## Calculated mean nearest-neighbour distance and ionisation energy of sheets that contain boron

Listed here are 6 sheets that contain boron with their mean nearest-neighbour distance and ionisation energy. All values were calculated with LDA in CP2K.

```
crystal,form,mean nearest-neighbour distance (Å),ionisation energy (eV)
BAs,2 layers,1.9265,5.1
BP,single layer,1.8339,5.4
B4P3N,single layer,1.6330,5.6
B2PN,single layer,1.5483,5.3
B4PN3,2 layers,1.5020,6.2
BN,5 layers,1.4375,6.1
```

At 6.2 eV, the ionisation energy of B4PN3 is the highest in the table, while BAs has the lowest, 5.1 eV. In general, a higher ionisation energy goes with a smaller mean nearest-neighbour distance in this table, though not in every case. Compared with B2PN, BP has the higher ionisation energy (5.4 eV against 5.3 eV), but its mean nearest-neighbour distance, 1.8339 Å, is larger than the 1.5483 Å of B2PN.